# Calculated volume per atom and formation energy for crystals that contain lithium

Calculations with PET-OMAD-S in UPET gave the volume per atom and formation energy of 11 crystals that contain lithium shown in the table. The mean atomic mass is not a calculated result. It follows from the chemical formula.

```
crystal      structure  mean atomic mass (u)  volume per atom (Å³)  formation energy (eV/atom)
LiI        zinc blende                  66.9                31.657                     −1.3311
Li3VS4           P-43m                  25.0                25.631                     −1.0936
LiVCu2S4         P-42m                  39.2                20.740                     −0.7958
LiCuI2          Pmn2_1                  81.1                28.762                     −0.7784
LiLu2Pt        Heusler                 138.0                19.742                     −0.7658
LiGaSiSe4          I-4                  60.1                24.146                     −0.6824
LiAsSe2         P4/mmm                  60.0                19.224                     −0.4752
Li5In4           P-3m1                  54.9                18.845                     −0.3256
LiLa3Ag4         Im-3m                 106.9                24.992                     −0.2430
Li2Zn              R3m                  26.4                15.741                     −0.0415
LiNb              Pmma                  49.9                16.902                      0.5169
```

Of all entries, LiI has the largest volume per atom, at 31.657 Å³, and Li2Zn the smallest, at 15.741 Å³. Crystals with a larger volume per atom tend to have a lower formation energy. The tendency does not hold for LiLa3Ag4 compared with LiLu2Pt. Although LiLa3Ag4 has the larger volume per atom (24.992 Å³, against 19.742 Å³ for LiLu2Pt), its formation energy of −0.2430 eV/atom is higher than the −0.7658 eV/atom of LiLu2Pt.